Computed bulk modulus and volume per atom for crystals that contain zinc

The table below lists the bulk modulus and volume per atom of 14 crystals that contain zinc, all calculated with SevenNet-0 in SevenNet.

| crystal | bulk modulus (GPa) | volume per atom (Å³) |
|---|---|---|
| Zn2Cd2TeSe3 (P3m1) | 44.97 | 28.24 |
| MgZn2Cd3O6 (Cm) | 108.11 | 14.51 |
| Sc2ZnN2F2 (F-43m) | 107.21 | 13.83 |
| MnZnNiRh (Pmmm) | 141.48 | 13.20 |
| Mg2Zn3CdO6 (P31m) | 119.12 | 13.02 |
| Zn3Ni4Si3 (Pm) | 136.55 | 12.91 |
| Sc4ZnCdO8 (F-43m) | 138.99 | 12.87 |
| TaZnO3 (cubic perovskite) | 193.07 | 12.78 |
| MgZn4O5 (I-4m2) | 125.95 | 12.40 |
| MgZn2CuO4 (P-42m) | 127.33 | 12.30 |
| ZnCuO2 (F-43m) | 128.35 | 12.05 |
| ZnFeCo2 (Heusler) | 161.85 | 11.73 |
| ScZnAlO4 (R3m) | 166.31 | 11.15 |
| ZnAl4CuO8 (F-43m) | 182.91 | 9.77 |

If you sort the crystals by bulk modulus, the volume per atom generally falls as you go, if not at every single step. Not all crystals follow this pattern. The bulk modulus is higher for MnZnNiRh (141.48 GPa) than for MgZn4O5 (125.95 GPa), whereas the volume per atom of MnZnNiRh (13.20 Å³) is larger than that of MgZn4O5 (12.40 Å³).